**Silicon-doped crystals that contain arsenic and their distance to the site's neighbours and change in volume per atom**

We calculated the distance to the site's neighbours and change in volume per atom of 20 silicon-doped crystals that contain arsenic with PBEsol in the unnamed plane-wave code. The results are collected in the table below.

```
crystal,crystal structure,defect,mean distance to neighbours (Å),change in volume (%)
Zn2Sn2Sb3As,C2,"Si-doped, cell of 32 atoms",2.568,-1.748
Zn2GeSnAs4,I-4,"Si-doped, cell of 40 atoms",2.385,-1.730
RbCd4As3,R-3m,"Si-doped, cell of 32 atoms",2.788,-0.901
Ga4In2As3P3,P1,"Si-doped, cell of 36 atoms",2.363,-0.835
KNa2AsO4,I-42m,"Si-doped, cell of 32 atoms",1.642,-0.540
ZnGeAs2,I-42d,"Si-doped, cell of 32 atoms",2.381,-0.388
Ga3InAs4,R3m,"Si-doped, cell of 48 atoms",2.402,-0.324
GaAlAs2,Cm,"Si-doped, cell of 36 atoms",2.399,-0.298
In3AsPN,P3m1,"Si-doped, cell of 54 atoms",2.530,-0.285
TaAs,I4_1md,"Si-doped, cell of 36 atoms",2.582,-0.275
In2AsP,Pmn2_1,"Si-doped, cell of 32 atoms",2.549,-0.272
Al3Ga2SbAs4,R3m,"Si-doped, cell of 40 atoms",2.426,-0.236
InAs,I-4m2,"Si-doped, −3% biaxial strain in the (001) plane, cell of 32 atoms",2.541,-0.227
Al4Ga2As3P3,P3m1,"Si-doped, cell of 48 atoms",2.338,-0.204
Nb2AsP,Imm2,"Si-doped, cell of 36 atoms",2.582,-0.199
BaCu4As2,R-3m,"Si-doped, cell of 28 atoms",2.468,-0.183
GaAs,Pa-3,"Si-doped, cell of 64 atoms",2.420,0.187
AlIn4As2P3,R3m,"Si-doped, cell of 30 atoms",2.540,0.383
Ga3In4AsP6,Cm,"Si-doped, cell of 28 atoms",2.478,0.484
In3AsP2,P3m1,"Si-doped, cell of 24 atoms",2.559,0.558
```

The distance to the site's neighbours is largest for Si-doped RbCd4As3, at 2.788 Å, and smallest for Si-doped KNa2AsO4, at 1.642 Å. For these crystals, the change in volume per atom and the distance to the site's neighbours are not related in any obvious way.